## Indium vacancies: calculated maximum shift of a host atom and defect formation energy

This table reports calculated maximum shift of a host atom and defect formation energy for 15 indium vacancies. The calculations used PBE in VASP.

\begin{tabular}{lrrrr}
\hline
crystal & crystal structure & defect & max. shift of a host atom (Å) & defect formation energy (eV) \\
\hline
InAg6Sn & P4/mmm & In vacancy, cell of 31 atoms & 0.1 & 0.8 \\
InPt6Sb & P4/mmm & In vacancy, cell of 31 atoms & 0.1 & 2.2 \\
AlIn3As4 & R3m & In vacancy (site 3 of 3), cell of 31 atoms & 0.3 & 3.0 \\
In6As5P & P3m1 & In vacancy (site 1 of 6), cell of 35 atoms & 0.4 & 3.2 \\
LiInTe2 & I-42d & In vacancy, cell of 31 atoms & 0.1 & 3.7 \\
Ga2In3As2P3 & R3m & In vacancy (next to 4 P), cell of 29 atoms & 0.3 & 3.8 \\
InPS4 & I-4 & In vacancy, cell of 29 atoms & 1.1 & 3.9 \\
In2AsP & R3m & In vacancy (next to 1 As and 3 P), cell of 27 atoms & 0.3 & 4.0 \\
Sc3InN4 & I4/mmm & In vacancy, cell of 31 atoms & 0.1 & 4.1 \\
ScInN2 & R-3m & In vacancy, cell of 31 atoms & 0.1 & 4.3 \\
Y2InN3 & Immm & In vacancy, cell of 29 atoms & 0.2 & 4.5 \\
Al2GaInN4 & P-42m & In vacancy, cell of 31 atoms & 0.0 & 5.4 \\
AlIn5N6 & P3m1 & In vacancy (site 2 of 5), cell of 35 atoms & 0.3 & 6.0 \\
Sc3AlIn2N6 & P3m1 & In vacancy (site 2 of 2), cell of 35 atoms & 0.3 & 6.1 \\
Sc2AlInO6 & R3 & In vacancy, cell of 39 atoms & 0.3 & 7.1 \\
\hline
\end{tabular}

The defect formation energy ranges from 0.8 eV for the In vacancy in InAg6Sn to 7.1 eV for the In vacancy in Sc2AlInO6. Within the present data, the maximum shift of a host atom gives no clear indication of the defect formation energy. Defect energies are for neutral defects, with atoms exchanged against the pure elements.